Table of maximum shift of a host atom and gap between filled and empty levels for point defects in crystals that contain carbon

The table lists 10 point defects in crystals that contain carbon together with their maximum shift of a host atom and gap between filled and empty levels, calculated with PBE in the unnamed plane-wave code.

```
crystal  crystal structure                                                                          defect  max. shift of a host atom (Å)  gap between filled and empty levels (eV)
SnC                 P6_3mc                                               Sn interstitial, cell of 37 atoms                          1.769                                     0.266
TiSiC2                  Cm                                      Si vacancy (site 4 of 5), cell of 39 atoms                          1.676                                     0.313
GeC               wurtzite                                                H interstitial, cell of 49 atoms                          0.449                                     0.153
C                  diamond                                                H interstitial, cell of 33 atoms                          0.356                                     0.175
Si5GeC4                I-4                                                    Ge vacancy, cell of 39 atoms                          0.333                                     0.491
Si2SnC                 R3m                      C-on-Si antisite (next to 3 Si and 1 Sn), cell of 28 atoms                          0.297                                     0.000
LiC                   Immm        Li interstitial, −1% biaxial strain in the (001) plane, cell of 65 atoms                          0.202                                     0.000
GeC7                 P-43m                                                    Ge vacancy, cell of 63 atoms                          0.075                                     0.000
ScGa3C3           P6_3/mmc                                             Ga-on-Sc antisite, cell of 56 atoms                          0.030                                     0.000
TaNbC                 C2/m  Ta-on-Nb antisite, +1.5% biaxial strain in the (11-20) plane, cell of 24 atoms                          0.011                                     0.000
```

The 3 crystals that contain silicon have a mean gap between filled and empty levels of 0.268 eV. For the remaining crystals the mean is 0.085 eV. A larger gap between filled and empty levels goes, as a rule, with a larger maximum shift of a host atom. Of the Ge vacancy in Si5GeC4 and the Sn interstitial in SnC, it is the Ge vacancy in Si5GeC4 that has the larger gap between filled and empty levels (0.491 eV, against 0.266 eV for the Sn interstitial in SnC). Its maximum shift of a host atom, however, is smaller: 0.333 Å against 1.769 Å.